The table lists the band gap and lattice thermal conductivity at 300 K of 11 crystals of three elements, calculated with PBEsol in Quantum ESPRESSO.

| crystal | structure | band gap (eV) | lattice thermal conductivity at 300 K (W/(m K)) |
|---|---|---|---|
| AlB3N4 | P6_3mc | 4.782 | 73.8 |
| Mg3NF3 | Pm-3m | 3.692 | 17.3 |
| Be2SeS | P-4m2 | 2.292 | 88.2 |
| CuPN2 | I-42d | 1.770 | 14.0 |
| Ca3PCl3 | Pm-3m | 1.656 | 4.0 |
| Ca2PBr | R-3m | 1.419 | 2.2 |
| Sr2AsI | R-3m | 1.334 | 1.6 |
| Al3Sb2P | I-4m2 | 0.794 | 23.0 |
| Ca3BiN | Pm-3m | 0.313 | 4.9 |
| Ga3P2N | I-4m2 | 0.227 | 31.2 |
| B2PN | P3m1 | 0.000 | 54.7 |

The table reveals no clear link between the lattice thermal conductivity at 300 K and the band gap.